**Computed maximum shift of a host atom, maximum atomic spin moment, defect formation energy and density of states near the Fermi level: point defects in crystals that contain vanadium**

Below are maximum shift of a host atom, maximum atomic spin moment, defect formation energy and density of states near the Fermi level of 6 point defects in crystals that contain vanadium, all computed with PBE+D3(BJ) using the unnamed code.

```
crystal   crystal structure                                                      defect  max. shift of a host atom (Å)  max. spin moment of an atom (μB)  defect formation energy (eV)  DOS within 0.4 eV of the Fermi level (states/eV per atom)
VWSeS3                 P3m1                           S-on-W antisite, cell of 24 atoms                            0.1                             0.605                         6.113                                                      0.472
VMoS4                 P-3m1                   S vacancy (site 4 of 4), cell of 47 atoms                            0.0                             0.640                         3.326                                                      0.313
V2TeSeS2               P3m1                   V vacancy (next to 6 S), cell of 35 atoms                            0.4                             0.742                         4.671                                                      0.540
VBiP2Br2                 Pm                  Br vacancy (2-fold site), cell of 23 atoms                            0.4                             0.871                         1.695                                                      0.436
Nb3VSe8                P3m1            V-on-Nb antisite (site 3 of 3), cell of 36 atoms                            0.1                             0.998                         0.560                                                      0.617
VGaTe4                 P2/m  Ga-on-Te antisite (next to 1 Ga and 2 V), cell of 24 atoms                            0.4                             1.511                         0.916                                                      0.571
```

A larger maximum atomic spin moment mostly goes with a higher density of states near the Fermi level. One case against the tendency is the S vacancy in VMoS4 versus the S-on-W antisite in VWSeS3: maximum atomic spin moment 0.640 μB against 0.605 μB, but density of states near the Fermi level 0.313 states/eV per atom against 0.472 states/eV per atom, so the density of states near the Fermi level of the S vacancy in VMoS4 is lower. Values of density of states near the Fermi level run from 0.313 states/eV per atom (the S vacancy in VMoS4) up to 0.617 states/eV per atom (the V-on-Nb antisite in Nb3VSe8). For the 3 entries that contain selenium, the mean density of states near the Fermi level comes to 0.543 states/eV per atom, compared with 0.440 states/eV per atom for the rest.